**Results for crystals of space group R-3 that contain oxygen: density of states near the Fermi level and net spin moment per atom**

We calculated density of states near the Fermi level and net spin moment per atom for 6 crystals of space group R-3 that contain oxygen. The method was PBEsol and the program was VASP 6.6.1. The results are collected in the table below. The crystal structures were relaxed beforehand with PBE, a different method from the one used for these values.

| crystal | DOS within 0.2 eV of the Fermi level (states/eV per atom) | net moment per atom (μB) |
|---|---|---|
| Na2NiO6 | 0.47 | 0.1 |
| VMnB2O6 | 0.46 | 0.6 |
| CuSnO3 | 0.87 | 0.0 |
| NbCu2BiO6 | 0.67 | 0.2 |
| TiFeO3 | 0.44 | 0.8 |
| LaTiO3 | 0.50 | 0.2 |

CuSnO3 has the highest density of states near the Fermi level in the table, 0.87 states/eV per atom. At the other end, TiFeO3 has the lowest density of states near the Fermi level, 0.44 states/eV per atom. Sorting the rows by net spin moment per atom reveals a pattern. Crystals whose net spin moment per atom is larger tend to have a density of states near the Fermi level that is lower, though not in every case. Not every pair fits. Compare NbCu2BiO6 (net spin moment per atom 0.2 μB, density of states near the Fermi level 0.67 states/eV per atom) with Na2NiO6 (net spin moment per atom 0.1 μB, density of states near the Fermi level 0.47 states/eV per atom). The net spin moment per atom is larger for NbCu2BiO6, and yet the density of states near the Fermi level is higher.